# Ionisation energy, mean nearest-neighbour distance and surface energy for films with (100) faces

This table holds ionisation energy, mean nearest-neighbour distance and surface energy of 10 films with (100) faces, all worked out by calculation in SIESTA with AM05.

| crystal | crystal structure | film | ionisation energy (eV) | mean nearest-neighbour distance (Å) | surface energy (J/m²) |
|---|---|---|---|---|---|
| Cs5Sr2Sb3(100) | I4/mmm | 11.7 Å | 1.29 | 3.5828 | 0.288 |
| SrZnNF(100) | P4/nmm | 7.3 Å | 4.25 | 2.1656 | 0.867 |
| Si3Sn2C(100) | Imm2 | 11.2 Å | 4.49 | 2.1551 | 0.578 |
| GaIn4As4P(100) | I-4m2 | 8.4 Å | 4.80 | 2.5663 | 0.539 |
| BaIF(100) | P4/nmm | 11.5 Å | 4.90 | 2.9006 | 0.343 |
| Zn5TeSe2S2(100) | I-4m2 | 6.1 Å | 5.06 | 2.3925 | 0.448 |
| NbCuO3(100) | C2/m | 7.6 Å | 5.77 | 1.8440 | 0.460 |
| Cd2SeS(100) | Pmn2_1 | 8.6 Å | 5.78 | 2.5240 | 0.356 |
| ZrHfO4(100) | P2_1 | 10.1 Å | 6.84 | 2.0519 | 1.814 |
| TiSnO4(100) | I-4m2 | 3.9 Å | 7.62 | 1.9135 | 0.570 |

A larger mean nearest-neighbour distance tends to go with a lower surface energy, though not in every case. SrZnNF(100) goes against this. Its mean nearest-neighbour distance is larger than that of NbCuO3(100) (2.1656 Å against 1.8440 Å), yet its surface energy is higher (0.867 J/m² against 0.460 J/m²).